Films that contain aluminium: mean nearest-neighbour distance and surface energy

All values in the table below are results of calculations with MACE-MPA-0 in MACE 0.3.16. They give the mean nearest-neighbour distance and surface energy of 8 films that contain aluminium.

| crystal | crystal structure | film | mean nearest-neighbour distance (Å) | surface energy (J/m²) |
|---|---|---|---|---|
| Al2GaAsP2(010) | Imm2 | 7.9 Å | 2.36 | 0.708 |
| TiAl(110) | P4/mmm | 5.9 Å | 2.78 | 1.655 |
| Al3Sb2P(100) | Cmc2_1 | 12.5 Å | 2.47 | 0.461 |
| TiTaAl3Co(010) | Amm2 | 7.3 Å | 2.55 | 1.820 |
| CaLaAlO4(100) | I4mm | 9.3 Å | 2.05 | 1.281 |
| AlNiCuRh(110) | Pmm2 | 8.6 Å | 2.50 | 1.321 |
| TiAl4Co(010) | Amm2 | 7.8 Å | 2.52 | 1.480 |
| Al2CoRu(110) | Heusler | 8.2 Å | 2.51 | 2.217 |

The largest mean nearest-neighbour distance in the table belongs to TiAl(110), with 2.78 Å, and the smallest to CaLaAlO4(100), with 2.05 Å. Crystals with a higher surface energy tend to have a larger mean nearest-neighbour distance as well. Of CaLaAlO4(100) and Al3Sb2P(100), it is CaLaAlO4(100) that has the higher surface energy (1.281 J/m², against 0.461 J/m² for Al3Sb2P(100)). Its mean nearest-neighbour distance, however, is smaller: 2.05 Å against 2.47 Å. The tendency is also violated by Al2CoRu(110) relative to TiAl(110). With 2.217 J/m², the surface energy of Al2CoRu(110) is higher than the 1.655 J/m² of TiAl(110), whereas the mean nearest-neighbour distance of Al2CoRu(110) is smaller, at 2.51 Å against 2.78 Å.